Crystals that contain rubidium: elastic constant C11 and electronic permittivity

The following table collects calculated elastic constant C11 and electronic permittivity for 11 crystals that contain rubidium. We obtain them with PBE in the unnamed plane-wave code.

```json
[
  {"crystal": "RbF", "structure": "rock salt", "C11 (GPa)": 49, "electronic relative permittivity": 2.06},
  {"crystal": "RbTlSnF6", "structure": "P3m1", "C11 (GPa)": 36, "electronic relative permittivity": 2.45},
  {"crystal": "Cs2RbF3", "structure": "I4/mmm", "C11 (GPa)": 35, "electronic relative permittivity": 2.22},
  {"crystal": "RbCl", "structure": "rock salt", "C11 (GPa)": 32, "electronic relative permittivity": 2.28},
  {"crystal": "Rb2ClF", "structure": "P4/mbm", "C11 (GPa)": 31, "electronic relative permittivity": 2.31},
  {"crystal": "RbGaF4", "structure": "I-4m2", "C11 (GPa)": 29, "electronic relative permittivity": 1.95},
  {"crystal": "Cs2Rb2BrCl3", "structure": "P4mm", "C11 (GPa)": 24, "electronic relative permittivity": 2.72},
  {"crystal": "Cs2RbCl3", "structure": "I4/mmm", "C11 (GPa)": 21, "electronic relative permittivity": 2.34},
  {"crystal": "Rb2PtBr3Cl3", "structure": "R3m", "C11 (GPa)": 18, "electronic relative permittivity": 3.34},
  {"crystal": "Cs2RbBr3", "structure": "I4/mmm", "C11 (GPa)": 17, "electronic relative permittivity": 2.49},
  {"crystal": "CsRbPtBr3Cl3", "structure": "R3m", "C11 (GPa)": 16, "electronic relative permittivity": 3.26}
]
```

In most cases, a crystal with a higher elastic constant C11 shows a lower electronic permittivity. Compare RbTlSnF6 with RbGaF4: the elastic constant C11 is 36 GPa for RbTlSnF6 and 29 GPa for RbGaF4, while the electronic permittivity is 2.45 and 1.95. So the crystal with the higher elastic constant C11 here has the higher electronic permittivity. If we average over the 5 crystals that contain fluorine, we obtain an elastic constant C11 of 36 GPa. The remaining crystals give 21 GPa.